Calculated minimum direct gaps of crystals of space group R3

The table lists the minimum direct gaps of 9 crystals of space group R3, which we calculate with LDA in CP2K 2026.2. Unlike the other columns, the mean atomic mass results from the formula alone.

| crystal | minimum direct gap (eV) | mean atomic mass (u) |
|---|---|---|
| Mg5ZnO6 | 2.664 | 23.6 |
| Sc3GaO6 | 4.403 | 30.1 |
| AlGa3O6 | 3.592 | 33.2 |
| Si13Sn | 1.383 | 34.6 |
| ScAlGaInO6 | 3.267 | 35.2 |
| ZrMn2SnO6 | 1.157 | 41.6 |
| Ti2CdSnO6 | 1.848 | 42.3 |
| Sc2AlGaSe6 | 1.156 | 66.0 |
| Al2GaInSe6 | 0.346 | 71.2 |

In most cases a larger minimum direct gap comes with a lower mean atomic mass. AlGa3O6 departs from this tendency. Its minimum direct gap is larger than that of Mg5ZnO6 (3.592 eV against 2.664 eV), but its mean atomic mass is higher (33.2 u against 23.6 u). ZrMn2SnO6 and Sc2AlGaSe6 have nearly the same minimum direct gap (1.157 eV and 1.156 eV), but clearly different values of the mean atomic mass (41.6 u and 66.0 u).